### Table of density and volume per atom for crystals with the rutile structure

The data cover 10 crystals with the rutile structure. Their density and volume per atom were computed in VASP at the r2SCAN level. The mean atomic mass was taken from the formula, not from the calculations.

```
crystal  density (g/cm³)  volume per atom (Å³)  mean atomic mass (u)
Sn2P                5.30                 28.02                 89.46
BiSe2               6.38                 31.83                122.31
MgF2                3.22                 10.70                 20.77
Pb2P                7.68                 32.08                148.46
SnTe2               5.80                 35.66                124.64
HgS2                5.20                 28.19                 88.24
PtSe2               8.91                 21.92                117.67
HfO2                9.40                 12.39                 70.16
ZrSi2               3.44                 23.75                 49.13
AsTe2               5.80                 31.50                110.04
```

The mean atomic mass and the volume per atom tend to rise together. Where the mean atomic mass is higher, the volume per atom is mostly larger too. PtSe2 and HgS2 go against this tendency. PtSe2 has the higher mean atomic mass of the two (117.67 u against 88.24 u). Yet its volume per atom is smaller (21.92 Å³ against 28.19 Å³).